## Volume per atom and density of crystals with the antifluorite structure

This table contains calculated values of the volume per atom and density for 6 crystals with the antifluorite structure. The calculations were made with PBE in VASP.

```
crystal  volume per atom (Å³)  density (g/cm³)
Ga2S                    25.09              3.8
Be2Ge                   12.94              3.9
Be2Si                   12.29              2.1
Zn2C                    11.82              6.7
Co2S                    11.31              7.3
Be2C                     6.77              2.5
```

For these crystals, the density shows no clear dependence on the volume per atom. Density is determined by two quantities: the mean atomic mass and the volume per atom. It is their quotient, which is converted from u/Å³ to g/cm³ by multiplication with 1.6605.